This table covers 13 tin vacancies. It shows the defect formation energy, maximum shift of a host atom and outward shift of the neighbours of each. The values were computed with PET-OMat-S+D3(BJ), using UPET 0.3.1.

```
crystal	crystal structure	defect	defect formation energy (eV)	max. shift of a host atom (Å)	mean outward shift of neighbours (Å)
Sn4Se7S	Pm	Sn vacancy (site 1 of 4), cell of 23 atoms	2.74	2.205	-0.402
HfSn3O8	C222	Sn vacancy (site 1 of 2), cell of 35 atoms	12.16	0.747	0.281
TiSn2Se3S3	P3m1	Sn vacancy (site 1 of 2), cell of 35 atoms	2.86	1.757	0.114
Sn3SeS5	P3m1	Sn vacancy (site 1 of 3), cell of 35 atoms	3.54	1.208	0.021
Sn3N4	Fd-3m	Sn vacancy (6-fold site), cell of 27 atoms	7.84	0.172	0.161
PtSnS4	P-3m1	Sn vacancy, cell of 23 atoms	3.63	1.052	-0.038
NaSnSb	P6_3mc	Sn vacancy, cell of 23 atoms	1.32	0.614	-0.526
SnO2	P4_2/mnm	Sn vacancy, cell of 23 atoms	12.26	0.073	0.059
SnSe2	CdI2 type	Sn vacancy, −1% biaxial strain in the (0001) plane, cell of 26 atoms	1.78	0.949	-0.126
HfSn3S8	Cm	Sn vacancy (site 2 of 3), cell of 23 atoms	3.37	1.946	-0.337
Ge5Sn3	P3m1	Sn vacancy (site 1 of 3), cell of 31 atoms	1.92	0.567	-0.491
ZrSn2S6	C2/m	Sn vacancy, cell of 26 atoms	3.18	1.259	0.139
CdSnO3	R32	Sn vacancy, cell of 29 atoms	10.59	0.237	0.191
```

The Sn vacancy in SnO2 has the highest defect formation energy in the table, at 12.26 eV. The Sn vacancy in NaSnSb has the lowest, at 1.32 eV. The outward shift of the neighbours mostly grows with the defect formation energy. A few crystals may break this pattern. An exception: the Sn vacancy in PtSnS4 has a defect formation energy of 3.63 eV, above the 2.86 eV of the Sn vacancy in TiSn2Se3S3. Its outward shift of the neighbours, -0.038 Å, is smaller than the 0.114 Å of the Sn vacancy in TiSn2Se3S3. Split the table by whether the crystals contain oxygen. The 3 that do have a mean defect formation energy of 11.67 eV. The rest have 3.22 eV.

Each defect is neutral. Its energy assumes that atoms come from or go to the pure elements.